### Calculated band gap, effective electron mass and mean nearest-neighbour distance of crystals that contain barium

Below are 8 crystals that contain barium with their band gap, effective electron mass and mean nearest-neighbour distance. All values come from PBEsol calculations run in VASP 6.6.1.

```
crystal     structure  band gap (eV)  electron mass (mₑ)  mean nearest-neighbour distance (Å)
BaSrP4O12        P2/m          5.198               0.532                               1.8072
BaSr2Hf3O9      P-3m1          3.632               0.462                               2.2178
Ba3Ti2O7         Fmm2          2.132               0.837                               2.1319
BaMnO3            R3m          1.291               2.372                               2.0705
BaLi4N2      I4_1/amd          0.692               0.288                               2.0927
Ba2TlPCl2       P-6m2          0.607               0.366                               3.1681
BaTiSO2        P4/mmm          0.487               0.330                               2.2806
Ba4BiPS          I4mm          0.486               0.259                               3.0686
```

The largest band gap in the table belongs to BaSrP4O12 (5.198 eV), the smallest to Ba4BiPS (0.486 eV). There is a general tendency for the band gap to be larger in crystals where the effective electron mass is larger. BaMnO3 goes against this tendency. Its effective electron mass is larger than that of BaSrP4O12 (2.372 mₑ against 0.532 mₑ), yet its band gap is smaller (1.291 eV against 5.198 eV).